Results for point defects in crystals that contain tin: change in volume per atom and distance to the site's neighbours

We calculated change in volume per atom and distance to the site's neighbours for 12 point defects in crystals that contain tin with PBE in GPAW, and the results are collected in the table below.

```json
[
  {"crystal": "Si3Ge5Sn2", "crystal structure": "Imm2", "defect": "20% P", "change in volume (%)": -3.459, "mean distance to neighbours (Å)": 2.3443},
  {"crystal": "Ge11Sn", "crystal structure": "P3m1", "defect": "B-doped, cell of 48 atoms", "change in volume (%)": -2.340, "mean distance to neighbours (Å)": 2.2058},
  {"crystal": "SnSeS", "crystal structure": "Cm", "defect": "25% As", "change in volume (%)": -0.875, "mean distance to neighbours (Å)": 2.7528},
  {"crystal": "Sn2TeSe", "crystal structure": "R-3m", "defect": "As-doped, cell of 28 atoms", "change in volume (%)": -0.314, "mean distance to neighbours (Å)": 2.9361},
  {"crystal": "Cu3Sn", "crystal structure": "P6_3/mmc", "defect": "In-doped, cell of 24 atoms", "change in volume (%)": -0.094, "mean distance to neighbours (Å)": 2.7795},
  {"crystal": "SiGe5Sn2", "crystal structure": "P3m1", "defect": "20% Ga", "change in volume (%)": -0.070, "mean distance to neighbours (Å)": 2.5719},
  {"crystal": "CuAu2Sn3", "crystal structure": "P-3m1", "defect": "5.56% Sb", "change in volume (%)": 0.103, "mean distance to neighbours (Å)": 2.8388},
  {"crystal": "Si5SnC6", "crystal structure": "P3m1", "defect": "Al-doped, cell of 36 atoms", "change in volume (%)": 0.463, "mean distance to neighbours (Å)": 2.0227},
  {"crystal": "Au5Sn", "crystal structure": "R32", "defect": "Bi-doped, cell of 24 atoms", "change in volume (%)": 1.220, "mean distance to neighbours (Å)": 3.0618},
  {"crystal": "SiSn", "crystal structure": "Imm2", "defect": "16.7% Bi, −1.2% biaxial strain in the (001) plane", "change in volume (%)": 2.097, "mean distance to neighbours (Å)": 2.8361},
  {"crystal": "Sn", "crystal structure": "Cmce", "defect": "12.5% Pb", "change in volume (%)": 2.161, "mean distance to neighbours (Å)": 3.4213},
  {"crystal": "SiGeSn2O8", "crystal structure": "Cmmm", "defect": "Bi-doped, cell of 24 atoms", "change in volume (%)": 3.709, "mean distance to neighbours (Å)": 2.1782}
]
```

Bi-doped SiGeSn2O8 comes out on top for change in volume per atom with 3.709 %, while Si3Ge5Sn2 with 20% P sits at the bottom with -3.459 %. Knowing the change in volume per atom of a crystal here tells you little about its distance to the site's neighbours.